### Crystals of space group C2/m and their calculated mean nearest-neighbour distance and density

The table below lists the mean nearest-neighbour distance and density of 10 crystals of space group C2/m, calculated with AM05 in SIESTA.

\begin{tabular}{lrr}
\hline
crystal & mean nearest-neighbour distance (Å) & density (g/cm³) \\
\hline
Sc2Si2O7 & 1.72 & 3.4 \\
ScTaO4 & 1.93 & 5.9 \\
LaNbSn2O6 & 2.09 & 6.0 \\
YTaO4 & 1.97 & 6.1 \\
SrCaCd4Sb4 & 2.93 & 6.2 \\
LaTaO4 & 2.00 & 6.4 \\
GaInN2 & 2.18 & 7.9 \\
ZrNbN2 & 2.22 & 7.9 \\
Hf5N5O2 & 2.16 & 12.1 \\
Al2W3 & 2.68 & 13.1 \\
\hline
\end{tabular}

Crystals with a larger mean nearest-neighbour distance tend to have a higher density as well. One departure from the trend involves SrCaCd4Sb4 and Hf5N5O2: SrCaCd4Sb4 has the larger mean nearest-neighbour distance of the two (2.93 Å versus 2.16 Å) but the lower density (6.2 g/cm³ versus 12.1 g/cm³).

A similar mean nearest-neighbour distance does not imply a similar density, as GaInN2 (2.18 Å, 7.9 g/cm³) and Hf5N5O2 (2.16 Å, 12.1 g/cm³) show. In the series ScTaO4 1.93 Å, YTaO4 1.97 Å, LaTaO4 2.00 Å, the mean nearest-neighbour distance increases consistently as one element moves down its group. Of all entries, SrCaCd4Sb4 shows the largest mean nearest-neighbour distance, 2.93 Å, and Sc2Si2O7 the smallest, 1.72 Å.